The mean nearest-neighbour distance, density of states near the Fermi level, work function and surface energy of films with (001) faces from calculation

The table below lists the mean nearest-neighbour distance, density of states near the Fermi level, work function and surface energy of 7 films with (001) faces, all calculated with PBEsol in Quantum ESPRESSO 7.5.

```
crystal          crystal structure    film  mean nearest-neighbour distance (Å)  DOS within 0.2 eV of the Fermi level (states/eV per atom)  work function (eV)  surface energy (J/m²)
AlAs(001)                rock salt  15.8 Å                                 2.57                                                       0.45                4.73                   0.51
LiFeO2(001)               I4_1/amd   8.1 Å                                 1.98                                                       0.42                4.25                   0.66
CrAl2FeGe2(001)              P-4m2  17.2 Å                                 2.51                                                       0.56                4.49                   1.53
ZrHfN2(001)               I4_1/amd   4.5 Å                                 2.20                                                       0.49                2.88                   1.72
HfC(001)                 rock salt   7.0 Å                                 2.26                                                       0.17                3.94                   2.00
Nb2W(001)                     Fmmm   6.9 Å                                 2.73                                                       0.98                4.61                   2.47
Mo(001)                        bcc  11.0 Å                                 2.65                                                       0.95                4.01                   3.62
```

If you sort the table by density of states near the Fermi level, you will find that a higher density of states near the Fermi level generally means a larger mean nearest-neighbour distance. Look at LiFeO2(001) and HfC(001) to see that the rule is not strict: LiFeO2(001) has a higher density of states near the Fermi level (0.42 states/eV per atom against 0.17 states/eV per atom), but a smaller mean nearest-neighbour distance (1.98 Å against 2.26 Å). At one end of the range is Nb2W(001), whose mean nearest-neighbour distance is largest in the table at 2.73 Å, and at the other end is LiFeO2(001), whose mean nearest-neighbour distance is smallest, at 1.98 Å.